We ran LDA calculations in SIESTA on 10 crystals that contain tantalum, and the table shows the resulting density of states near the Fermi level and mean nearest-neighbour distance. Note on the columns: the mean atomic mass follows from the formula alone and does not depend on the calculations.

| crystal | structure | DOS within 0.2 eV of the Fermi level (states/eV per atom) | mean nearest-neighbour distance (Å) | mean atomic mass (u) |
|---|---|---|---|---|
| TaN | P-62m | 0.10 | 2.06 | 97.48 |
| TaVN2 | P-3m1 | 0.40 | 2.10 | 64.98 |
| Ta2VN3 | R32 | 0.07 | 2.14 | 75.81 |
| HfTa2W2C5 | C2/m | 0.32 | 2.17 | 96.81 |
| TaW2CN2 | Cm | 0.29 | 2.17 | 98.11 |
| TaS2 | CdI2 type | 0.46 | 2.44 | 81.69 |
| HfTa2WSi4 | Pm | 0.47 | 2.52 | 104.57 |
| TaSbSe4 | Cm | 0.35 | 2.60 | 103.10 |
| Ta3Rh | Pm-3n | 0.51 | 2.61 | 161.44 |
| HfTaSi | Fmmm | 0.52 | 2.62 | 129.17 |

Sorting the table by mean atomic mass shows the mean nearest-neighbour distance mostly rising with it, so crystals with a higher mean atomic mass usually have a larger mean nearest-neighbour distance. The tendency does not hold for TaN and Ta2VN3. Although the mean atomic mass of TaN is higher (97.48 u against 75.81 u), its mean nearest-neighbour distance is smaller than that of Ta2VN3 (2.06 Å against 2.14 Å). HfTaSi shows the largest mean nearest-neighbour distance in this set, 2.62 Å, and TaN the smallest, 2.06 Å.